### Table of change in volume per atom and maximum gap near the Fermi level for point defects in crystals that contain selenium

This report covers 6 point defects in crystals that contain selenium. Their change in volume per atom and maximum gap near the Fermi level were obtained from r2SCAN+D3(BJ) calculations carried out with GPAW 26.7.0.

```
crystal   crystal structure                      defect  change in volume (%)  max. gap near the Fermi level (eV)
SiSe2                P2_1/c                    6.25% Cl                   1.9                               1.288
GaInTeSe                R3m                    14.3% Pb                   1.8                               0.527
Ga4Se3S                  Pm   I-doped, cell of 32 atoms                   1.3                               1.458
MgSe            zinc blende                    12.5% Al                   0.1                               2.744
HfSe2             CdI2 type  As-doped, cell of 27 atoms                  −1.8                               0.605
Se                   P3_121   P-doped, cell of 27 atoms                  −3.4                               0.589
```

MgSe with 12.5% Al has the largest maximum gap near the Fermi level in the table, at 2.744 eV, and GaInTeSe with 14.3% Pb has the smallest maximum gap near the Fermi level, at 0.527 eV. The change in volume per atom does not follow the maximum gap near the Fermi level in any clear way across these crystals.